Crystals of two elements: mean nearest-neighbour distance, basal-plane lattice thermal conductivity at 300 K, minimum optical phonon frequency and band gap

Below you will find 13 crystals of two elements, each with its mean nearest-neighbour distance, basal-plane lattice thermal conductivity at 300 K, minimum optical phonon frequency and band gap. These numbers were calculated, not measured: the method is r2SCAN, and the program is VASP 6.6.1.

```json
[
  {"crystal": "Al2O3", "structure": "R-3c", "mean nearest-neighbour distance (Å)": 1.855, "basal-plane lattice thermal conductivity at 300 K (W/(m K))": 37, "min. optical phonon at Γ (cm⁻¹)": 311.84, "band gap (eV)": 7.2},
  {"crystal": "AlN", "structure": "P4_2/mnm", "mean nearest-neighbour distance (Å)": 1.862, "basal-plane lattice thermal conductivity at 300 K (W/(m K))": 213, "min. optical phonon at Γ (cm⁻¹)": 129.83, "band gap (eV)": 4.5},
  {"crystal": "AlN", "structure": "R3m", "mean nearest-neighbour distance (Å)": 1.889, "basal-plane lattice thermal conductivity at 300 K (W/(m K))": 252, "min. optical phonon at Γ (cm⁻¹)": 144.96, "band gap (eV)": 4.5},
  {"crystal": "MgTe", "structure": "wurtzite", "mean nearest-neighbour distance (Å)": 2.797, "basal-plane lattice thermal conductivity at 300 K (W/(m K))": 15, "min. optical phonon at Γ (cm⁻¹)": 41.85, "band gap (eV)": 3.2},
  {"crystal": "MgTe", "structure": "R3m", "mean nearest-neighbour distance (Å)": 2.797, "basal-plane lattice thermal conductivity at 300 K (W/(m K))": 15, "min. optical phonon at Γ (cm⁻¹)": 37.72, "band gap (eV)": 3.1},
  {"crystal": "TeO3", "structure": "R-3c", "mean nearest-neighbour distance (Å)": 1.914, "basal-plane lattice thermal conductivity at 300 K (W/(m K))": 51, "min. optical phonon at Γ (cm⁻¹)": 228.88, "band gap (eV)": 1.9},
  {"crystal": "CdS", "structure": "wurtzite", "mean nearest-neighbour distance (Å)": 2.547, "basal-plane lattice thermal conductivity at 300 K (W/(m K))": 14, "min. optical phonon at Γ (cm⁻¹)": 42.03, "band gap (eV)": 1.6},
  {"crystal": "MgTe", "structure": "NiAs type", "mean nearest-neighbour distance (Å)": 2.972, "basal-plane lattice thermal conductivity at 300 K (W/(m K))": 2, "min. optical phonon at Γ (cm⁻¹)": 93.31, "band gap (eV)": 1.4},
  {"crystal": "MoN2", "structure": "P6_3/mmc", "mean nearest-neighbour distance (Å)": 1.617, "basal-plane lattice thermal conductivity at 300 K (W/(m K))": 114, "min. optical phonon at Γ (cm⁻¹)": 159.96, "band gap (eV)": 1.2},
  {"crystal": "Si2Ge", "structure": "I4_1/amd", "mean nearest-neighbour distance (Å)": 2.373, "basal-plane lattice thermal conductivity at 300 K (W/(m K))": 81, "min. optical phonon at Γ (cm⁻¹)": 111.85, "band gap (eV)": 0.7},
  {"crystal": "Si7C", "structure": "I-42m", "mean nearest-neighbour distance (Å)": 2.096, "basal-plane lattice thermal conductivity at 300 K (W/(m K))": 101, "min. optical phonon at Γ (cm⁻¹)": 184.08, "band gap (eV)": 0.6},
  {"crystal": "BAs", "structure": "R-3m", "mean nearest-neighbour distance (Å)": 1.913, "basal-plane lattice thermal conductivity at 300 K (W/(m K))": 236, "min. optical phonon at Γ (cm⁻¹)": 130.06, "band gap (eV)": 0.5},
  {"crystal": "Si7Ge", "structure": "R3", "mean nearest-neighbour distance (Å)": 2.355, "basal-plane lattice thermal conductivity at 300 K (W/(m K))": 21, "min. optical phonon at Γ (cm⁻¹)": 141.01, "band gap (eV)": 0.0}
]
```

The basal-plane lattice thermal conductivity at 300 K runs from 2 W/(m K) for MgTe (NiAs type) up to 252 W/(m K) for AlN (R3m). As a general tendency, the mean nearest-neighbour distance is smaller where the basal-plane lattice thermal conductivity at 300 K is higher. AlN (R3m) and MoN2 go against this. With 252 W/(m K), AlN (R3m) has the higher basal-plane lattice thermal conductivity at 300 K (for MoN2 it is 114 W/(m K)), but the mean nearest-neighbour distance of AlN (R3m), 1.889 Å, is larger than that of MoN2, 1.617 Å. We can split the table into two groups: 3 crystals that contain nitrogen, with a mean basal-plane lattice thermal conductivity at 300 K of 193 W/(m K), and the rest, with a mean of 57 W/(m K).